### Computed values for crystals of space group P-6m2: minimum optical phonon frequency and shear modulus

The following table gives calculated values for 12 crystals of space group P-6m2: the minimum optical phonon frequency and shear modulus, obtained with SevenNet-l3i5 in SevenNet.

```json
[
  {"crystal": "Ta2MoN3", "min. optical phonon at Γ (cm⁻¹)": 83.81, "shear modulus (GPa)": 126.2},
  {"crystal": "LuFe6Si3Ge3", "min. optical phonon at Γ (cm⁻¹)": 84.12, "shear modulus (GPa)": 73.3},
  {"crystal": "Mo2SiC", "min. optical phonon at Γ (cm⁻¹)": 121.77, "shear modulus (GPa)": 82.5},
  {"crystal": "Al2AgAuO4", "min. optical phonon at Γ (cm⁻¹)": 52.74, "shear modulus (GPa)": 56.5},
  {"crystal": "AlGaIn2O6", "min. optical phonon at Γ (cm⁻¹)": 85.59, "shear modulus (GPa)": 76.4},
  {"crystal": "Na2TaZnO4", "min. optical phonon at Γ (cm⁻¹)": 36.66, "shear modulus (GPa)": 15.0},
  {"crystal": "YSc2AlO6", "min. optical phonon at Γ (cm⁻¹)": -133.92, "shear modulus (GPa)": 49.2},
  {"crystal": "MgAu4Ge", "min. optical phonon at Γ (cm⁻¹)": 17.73, "shear modulus (GPa)": 5.1},
  {"crystal": "NbAlWC", "min. optical phonon at Γ (cm⁻¹)": 48.27, "shear modulus (GPa)": 67.3},
  {"crystal": "TaMnFe4", "min. optical phonon at Γ (cm⁻¹)": 54.99, "shear modulus (GPa)": 75.8},
  {"crystal": "CdAuSn2", "min. optical phonon at Γ (cm⁻¹)": 19.36, "shear modulus (GPa)": 7.0},
  {"crystal": "Sc2NiGeN4", "min. optical phonon at Γ (cm⁻¹)": 55.28, "shear modulus (GPa)": 24.4}
]
```

- There is a general trend in the table. When the shear modulus is higher, the minimum optical phonon frequency is in most cases higher as well.
- The trend does not hold for NbAlWC and Sc2NiGeN4. Although NbAlWC has the higher shear modulus, 67.3 GPa compared with 24.4 GPa, its minimum optical phonon frequency of 48.27 cm⁻¹ is lower than that of Sc2NiGeN4, 55.28 cm⁻¹.
- No crystal in the table has a minimum optical phonon frequency above that of Mo2SiC, which is 121.77 cm⁻¹, and none has one below that of YSc2AlO6, which is -133.92 cm⁻¹.

Negative entries in the phonon table are the way imaginary frequencies are written. Where one appears, the structure is not stable as given.